Calculated maximum zone-centre phonon frequency without LO shift and minimum optical phonon frequency of crystals that contain sulfur

SevenNet-l3i5+D3(BJ) calculations in SevenNet 0.13.0 gave the maximum zone-centre phonon frequency without LO shift and minimum optical phonon frequency listed here for 15 crystals that contain sulfur.

| crystal | max. phonon at Γ, no LO shift (cm⁻¹) | min. optical phonon at Γ (cm⁻¹) |
|---|---|---|
| NaLiH2S2 (Pm) | 2607 | -156.4 |
| Zn4Cd3Se3S4 (R3m) | 322 | 16.9 |
| In4Se3S (P3m1) | 263 | 17.9 |
| HfSnSe2S2 (P3m1) | 314 | 20.0 |
| Zn3CdHg2S6 (Cm) | 315 | 21.8 |
| MgZn3HgS5 (R3m) | 381 | 28.6 |
| BaCdSO (R3m) | 312 | 30.8 |
| GaIn3Se3S (Cm) | 267 | 31.5 |
| ZrHfS4 (P-3m1) | 369 | 32.0 |
| GaIn2Se2S (Cm) | 282 | 32.5 |
| LiBiSCl2 (Cmcm) | 442 | 34.3 |
| Ga6SeS5 (Cm) | 325 | 55.0 |
| ZrHfSeS5 (Pm) | 505 | 57.0 |
| Na2Sr2CS (P-6) | 383 | 76.8 |
| PtS2 (CdI2 type) | 301 | 241.2 |

The minimum optical phonon frequency ranges from -156.4 cm⁻¹ for NaLiH2S2 to 241.2 cm⁻¹ for PtS2. No clear link between minimum optical phonon frequency and maximum zone-centre phonon frequency without LO shift appears in these values. In the phonon table, negative values mark imaginary frequencies, and any such value means the structure is unstable in this form. Whether every crystal here can be made is not shown by such calculations, and some exist only on paper.